Listed below are 6 crystals that contain germanium together with their band gap and effective hole mass, as calculated in VASP at the rVV10 level. Note for reference: the atomic positions and cells were relaxed with PBEsol before these calculations were run. Bear in mind that the mean atomic mass is a property of the formula alone and not an output of the calculations.

| crystal | mean atomic mass (u) | band gap (eV) | hole mass (mₑ) |
|---|---|---|---|
| Si7Ge5 (Pmm2) | 46.65 | 0.5 | 0.161 |
| SiGe (Cm) | 50.36 | 0.5 | 0.140 |
| Si11Ge (P3m1) | 31.80 | 0.6 | 0.220 |
| Si6Ge7Sn (R3) | 56.83 | 0.6 | 0.119 |
| Mg4Si2GeSnN8 (P1) | 28.55 | 2.7 | 1.732 |
| Mg2SiGeN4 (Pc) | 25.67 | 3.4 | 1.562 |

The largest effective hole mass in the table belongs to Mg4Si2GeSnN8, at 1.732 mₑ, and the smallest to Si6Ge7Sn, at 0.119 mₑ. As a general trend, a crystal with a larger effective hole mass tends to have a lower mean atomic mass. Compare Mg4Si2GeSnN8 with Mg2SiGeN4. The effective hole mass is 1.732 mₑ for Mg4Si2GeSnN8 and 1.562 mₑ for Mg2SiGeN4, so Mg4Si2GeSnN8 has the larger effective hole mass, but its mean atomic mass is higher: 28.55 u against 25.67 u.